### Films with (001) faces that contain molybdenum: work function and surface energy

The work function and surface energy of 10 films with (001) faces that contain molybdenum were calculated with PBEsol in Quantum ESPRESSO 7.5 and are listed below.

```
crystal       crystal structure    film  work function (eV)  surface energy (J/m²)
CrMoSi2(001)               P2_1   4.7 Å                 4.2                   2.44
WMo(001)                   Pmmm   4.4 Å                 4.6                   3.21
W2Mo5(001)                 C2/m  10.3 Å                 4.0                   3.71
Mo(001)                     bcc   6.3 Å                 4.0                   3.57
Al12Mo(001)                Im-3   7.5 Å                 4.1                   1.30
WMo2(001)                  Fmmm   6.7 Å                 4.8                   3.24
MoGe2(001)               I4/mmm  12.3 Å                 4.4                   1.73
Ni2Mo(001)                 Immm  11.4 Å                 5.2                   2.95
ReMo2(001)                 Fmmm   6.6 Å                 4.8                   3.30
MoSi2(001)               I4/mmm   7.8 Å                 4.5                   2.58
```

Sorting by surface energy gives no clear order in the work function.